### Crystals that contain iridium: calculated mean nearest-neighbour distance and density of states at the Fermi level

Consider the 6 crystals that contain iridium in the table below, whose mean nearest-neighbour distance and density of states at the Fermi level have been obtained from LDA calculations run in Quantum ESPRESSO 7.5.

```
crystal     structure  mean nearest-neighbour distance (Å)  DOS at the Fermi level (states/eV per atom)
IrS2        CdI2 type                               2.3429                                        0.450
NiIrSi   half-Heusler                               2.3606                                        0.717
IrSe2       CdI2 type                               2.4649                                        0.575
IrTe2       CdI2 type                               2.6484                                        0.596
IrW            P4/nmm                               2.6795                                        0.631
Pd3Ir           P-6m2                               2.6980                                        1.775
```

Of all the crystals in the table, Pd3Ir has the largest mean nearest-neighbour distance, 2.6980 Å, and IrS2 the smallest, 2.3429 Å. If we order the crystals by mean nearest-neighbour distance, the density of states at the Fermi level mostly increases along the list, so a larger mean nearest-neighbour distance tends to come with a higher density of states at the Fermi level.

A case that runs against it is IrTe2, whose mean nearest-neighbour distance of 2.6484 Å exceeds the 2.3606 Å of NiIrSi, while its density of states at the Fermi level of 0.596 states/eV per atom is lower than the value for NiIrSi, 0.717 states/eV per atom. The mean nearest-neighbour distance increases steadily through the series IrS2 2.3429 Å, IrSe2 2.4649 Å, IrTe2 2.6484 Å, in which one element descends its group of the periodic table.